### Point defects in crystals that contain titanium: maximum shift of a host atom and outward shift of the neighbours

The table gives calculated values for 9 point defects in crystals that contain titanium. It shows the maximum shift of a host atom and outward shift of the neighbours. We used r2SCAN+D3(BJ) in the unnamed code for all of them.

```
crystal,crystal structure,defect,max. shift of a host atom (Å),mean outward shift of neighbours (Å)
TiMoTe2Se2,P3m1,"Se-on-Te antisite (next to 3 Mo), cell of 24 atoms",0.0,-0.04
Ba2HfTiO6,Fm-3m,"Ba vacancy, cell of 39 atoms",0.1,0.06
Ti8C5,R-3m,"Ti vacancy (3-fold site), cell of 25 atoms",0.1,0.08
Hf4TiSe8S2,P3m1,"Ti-on-Hf antisite (site 1 of 4), cell of 45 atoms",0.1,-0.07
Ti3Al8W,Amm2,"Al-on-Ti antisite (site 3 of 3), cell of 36 atoms",0.1,-0.02
TiNb2PtS8,P3m1,"Pt-on-S antisite (site 5 of 8), cell of 36 atoms",0.1,0.04
Ti3GeO8,C2/m,"Ge vacancy, cell of 47 atoms",0.2,0.18
Ti2Sn3Se2S8,P3m1,"S vacancy (site 2 of 8), cell of 44 atoms",0.7,0.02
TiSnS4,P-3m1,"Sn vacancy, cell of 23 atoms",1.8,-0.26
```

The largest outward shift of the neighbours belongs to the Ge vacancy in Ti3GeO8, with 0.18 Å. The smallest outward shift of the neighbours belongs to the Sn vacancy in TiSnS4, with -0.26 Å. For these crystals, the outward shift of the neighbours does not follow the maximum shift of a host atom in any clear way.